# Poisson's ratio, lattice parameter a and Young's modulus for a set of crystals of space group P4/mbm

Calculations with MACE-MPA-0, carried out in MACE 0.3.16, give the Poisson's ratio, lattice parameter a and Young's modulus of the 12 crystals of space group P4/mbm listed below.

| crystal | Poisson's ratio | a (Å) | Young's modulus (GPa) |
|---|---|---|---|
| Cs3CuF5 | 0.378 | 7.999 | 15 |
| ScAlO3 | 0.258 | 5.143 | 296 |
| Sr2TiRuO6 | 0.318 | 5.553 | 175 |
| Nb2MnB2 | 0.256 | 5.864 | 413 |
| NaSbO3 | 0.217 | 5.467 | 233 |
| SrHfO3 | 0.238 | 5.784 | 242 |
| La2Cu2Ag | 0.344 | 7.724 | 51 |
| MnCr2B2 | 0.214 | 5.499 | 456 |
| HfPbO3 | 0.280 | 5.826 | 218 |
| SrZrO3 | 0.250 | 5.841 | 218 |
| NbRuPb2O6 | 0.355 | 5.743 | 136 |
| MgHfO3 | 0.364 | 5.570 | 142 |

Of all the entries, Cs3CuF5 reaches the highest Poisson's ratio and MnCr2B2 the lowest Poisson's ratio, at 0.378 and 0.214 respectively. A tendency can be seen for the Poisson's ratio to be lower in crystals whose Young's modulus is higher. For Nb2MnB2 and NaSbO3 the tendency does not hold. With 413 GPa, the Young's modulus of Nb2MnB2 is higher than the 233 GPa of NaSbO3, yet its Poisson's ratio, 0.256, is higher than 0.217.